Using UPET 0.3.1 at the PET-MAD-S 1.6 level, we obtain the change in volume per atom and distance to the site's neighbours for 8 point defects in crystals that contain hydrogen. The table below summarizes them.

```
crystal  crystal structure                                                             defect  change in volume (%)  mean distance to neighbours (Å)
Sr2AsH              P4/mmm  Ge-doped, −1% biaxial strain in the (001) plane, cell of 32 atoms                  −0.6                             3.25
AcH2              fluorite                                          F-doped, cell of 48 atoms                   0.4                             2.63
BaGaGeH                 Cm                  25% La, +4.5% biaxial strain in the (11-20) plane                  −1.4                             2.38
ZrGaH3                Cmcm                                          N-doped, cell of 30 atoms                   5.3                             2.31
LuH2                I4/mmm   Y-doped, −2% biaxial strain in the (001) plane, cell of 24 atoms                   1.0                             2.20
MgNiH2              P4/mmm                      25% Zn, +1% biaxial strain in the (001) plane                   7.6                             2.06
SrCuH3    cubic perovskite                                         Cd-doped, cell of 40 atoms                   3.3                             2.05
MoH               P4_2/mmc                                                            12.5% F                   6.3                             2.04
```

Crystals with a larger distance to the site's neighbours mostly have a smaller change in volume per atom. Ge-doped Sr2AsH and BaGaGeH with 25% La depart from the trend. With a distance to the site's neighbours of 3.25 Å, Ge-doped Sr2AsH exceeds BaGaGeH with 25% La (2.38 Å), yet the change in volume per atom of Ge-doped Sr2AsH, −0.6 %, is larger than that of BaGaGeH with 25% La, −1.4 %.

For the distance to the site's neighbours, Ge-doped Sr2AsH marks the upper end of the table at 3.25 Å, and MoH with 12.5% F marks the lower end at 2.04 Å. MgNiH2 with 25% Zn and Cd-doped SrCuH3 have nearly the same distance to the site's neighbours, 2.06 Å and 2.05 Å, yet their change in volume per atom differs clearly: 7.6 % against 3.3 %.